Here we consider 17 crystals that contain zinc and report their transverse speed of sound, shear modulus and mean nearest-neighbour distance, which were calculated at the MACE-MPA-0 level with MACE.

| crystal | structure | transverse speed of sound (km/s) | shear modulus (GPa) | mean nearest-neighbour distance (Å) |
|---|---|---|---|---|
| ZnSiBiSb | I2_12_12_1 | 1.595 | 15 | 2.66 |
| CeZnCu | Imm2 | 1.778 | 24 | 2.75 |
| Mg2Zn2CdTe5 | Imm2 | 1.779 | 15 | 2.76 |
| Zn3Sb2O8 | C2/c | 2.042 | 20 | 1.92 |
| Zn5Te2SeS2 | R3m | 2.117 | 22 | 2.47 |
| Mg3Zn3TeSe3S2 | Pm | 2.235 | 19 | 2.48 |
| MgZn2Se3 | Imm2 | 2.248 | 22 | 2.51 |
| MgZnCd2O4 | P1 | 2.311 | 29 | 2.05 |
| Zn2SeS | P-4m2 | 2.493 | 29 | 2.40 |
| Zn4SeS3 | P-43m | 2.628 | 30 | 2.38 |
| Mg3ZnCd2O6 | Pm | 2.675 | 33 | 2.03 |
| Mg3Zn2Se5 | Immm | 2.704 | 36 | 2.70 |
| ZnCdSn4O10 | Amm2 | 2.721 | 44 | 2.05 |
| Zn4SiGeO8 | I-4 | 2.937 | 41 | 1.79 |
| Mg2Zn5O7 | R3m | 3.065 | 44 | 2.00 |
| ZnBeS2 | P3m1 | 3.433 | 39 | 2.18 |
| Mg3ZnO4 | P4/mmm | 4.771 | 98 | 2.13 |

In most cases, a crystal with a higher transverse speed of sound than another also has a higher shear modulus. Not every pair follows this pattern. Although Mg3Zn3TeSe3S2 has a higher transverse speed of sound than CeZnCu, 2.235 km/s versus 1.778 km/s, its shear modulus of 19 GPa is lower than that of CeZnCu, which is 24 GPa.

Another exception is found in ZnBeS2 and ZnCdSn4O10. Here ZnBeS2 has the higher transverse speed of sound, 3.433 km/s against 2.721 km/s for ZnCdSn4O10, while its shear modulus of 39 GPa is lower than that of ZnCdSn4O10, which is 44 GPa. The transverse speed of sound ranges from 1.595 km/s for ZnSiBiSb to 4.771 km/s for Mg3ZnO4.